# Fermi velocity, degree of spin polarisation near the Fermi level and maximum atomic spin moment for a set of crystals of space group F-43m

For this exercise I calculated the Fermi velocity, degree of spin polarisation near the Fermi level and maximum atomic spin moment of 9 crystals of space group F-43m with PBEsol, running FLEUR MaX-R8.1, and collected the results in the table below. All calculations start from structures relaxed with another method, r2SCAN.

| crystal | mean Fermi velocity (×10⁵ m/s) | degree of spin polarisation (%) | max. spin moment of an atom (μB) |
|---|---|---|---|
| Ni2CuAg | 1.7 | 50.91 | 0.29 |
| InCoAgAu | 3.1 | 64.29 | 1.25 |
| GaFe2Co | 2.6 | 37.85 | 2.58 |
| Fe2CoSi | 4.0 | 47.95 | 2.63 |
| Fe2CoGe | 3.6 | 17.19 | 2.67 |
| Fe2NiSn | 3.4 | 44.92 | 2.76 |
| Fe2CoPb | 3.0 | 44.08 | 2.78 |
| Fe2PtSn | 4.4 | 34.57 | 2.92 |
| Fe2IrSn | 3.7 | 16.07 | 2.92 |

Crystals with a larger maximum atomic spin moment mostly have a higher Fermi velocity as well. Among the exceptions I count Fe2CoPb and Fe2CoSi. Here the crystal with the larger maximum atomic spin moment, Fe2CoPb (2.78 μB against 2.63 μB), has the lower Fermi velocity (3.0 ×10⁵ m/s against 4.0 ×10⁵ m/s). Of all entries, Fe2PtSn has the highest Fermi velocity, at 4.4 ×10⁵ m/s, and Ni2CuAg the lowest, at 1.7 ×10⁵ m/s.